The table below lists the volume per atom and density of 8 crystals that contain carbon, all calculated with PBE in VASP.

| crystal | volume per atom (Å³) | density (g/cm³) |
|---|---|---|
| NiCO3 (R-3c) | 9.2 | 4.271 |
| ZrHf3C4 (R-3m) | 12.7 | 11.051 |
| Hf4C2N (I-4m2) | 14.0 | 12.787 |
| Si9C (I-4m2) | 18.2 | 2.421 |
| Hf2VC3 (P-3m1) | 11.3 | 10.840 |
| HfTaMoC3 (P3m1) | 11.3 | 12.009 |
| TiGeC2 (P6_3mc) | 12.8 | 4.694 |
| TaNb3C4 (P-6m2) | 13.2 | 7.968 |

No clear trend links the volume per atom to the density in this set of results. In g/cm³, the density is 1.6605 times the mean atomic mass in u divided by the volume per atom in Å³. Looking at the volume per atom, the two ends of the range are Si9C at 18.2 Å³ and NiCO3 at 9.2 Å³.